Table of crystals of four elements with median optical transition energy and onset of strong absorption

We tabulate the median optical transition energy and onset of strong absorption for 7 crystals of four elements. Every entry was calculated. The method is r2SCAN (shifted to the HSE06 gap), and the program is VASP 6.6.1. Some of these crystals exist only on paper. Whether all of them can be made is not shown by such calculations.

| crystal | structure | median optical transition energy (eV) | onset of absorption above 10 per μm (eV) |
|---|---|---|---|
| BaHfAs2O8 | P-3m1 | 11.7 | 6.94 |
| Y2TaNbO8 | P2 | 10.2 | 5.87 |
| Sc2TaNbO8 | P2 | 9.2 | 5.59 |
| Ba2TaBiO6 | R-3 | 8.0 | 4.24 |
| Ba2TaAsO6 | Fm-3m | 7.6 | 3.80 |
| Zn3Cd2TeS4 | R3m | 6.2 | 3.34 |
| LaTaSn2O6 | Fm-3m | 5.6 | 3.43 |

BaHfAs2O8 has the highest median optical transition energy in the table, at 11.7 eV. LaTaSn2O6 has the lowest, at 5.6 eV. The onset of strong absorption mostly grows with the median optical transition energy. A few crystals may break this pattern. An exception: Zn3Cd2TeS4 has a median optical transition energy of 6.2 eV, above the 5.6 eV of LaTaSn2O6. Its onset of strong absorption, 3.34 eV, is lower than the 3.43 eV of LaTaSn2O6.